# A comparison of elastic constant C33 and maximum zone-centre phonon frequency without LO shift across crystals of four elements

The elastic constant C33 and maximum zone-centre phonon frequency without LO shift of 10 crystals of four elements are given in the table below. None of these values is measured: each was calculated with PET-OMAD-S in UPET 0.3.1.

| crystal | C33 (GPa) | max. phonon at Γ, no LO shift (cm⁻¹) |
|---|---|---|
| Cs2CuSbBr6 (P4/mmm) | 41.20 | 150.24 |
| HgSnTeSe (R3m) | 65.47 | 127.29 |
| Zn2CdHgTe4 (P3m1) | 82.66 | 184.26 |
| MgCd5Se3S3 (P3m1) | 85.22 | 349.69 |
| Al5SbAs2P2 (I-4m2) | 101.92 | 418.17 |
| In5As2PN2 (R3m) | 142.72 | 512.41 |
| Al4Ga2As5N (P3m1) | 158.18 | 696.90 |
| Ti2Pt2SiGe (P-4m2) | 222.06 | 341.21 |
| ZrHfNb2N4 (P-6m2) | 455.71 | 629.45 |
| NbMo2CN2 (P-6m2) | 696.59 | 661.62 |

There is a general tendency for the elastic constant C33 to be higher where the maximum zone-centre phonon frequency without LO shift is higher. One exception concerns Al5SbAs2P2 and Ti2Pt2SiGe. The maximum zone-centre phonon frequency without LO shift is higher for Al5SbAs2P2 (418.17 cm⁻¹) than for Ti2Pt2SiGe (341.21 cm⁻¹), while the elastic constant C33 of Al5SbAs2P2, at 101.92 GPa, is lower than that of Ti2Pt2SiGe, at 222.06 GPa.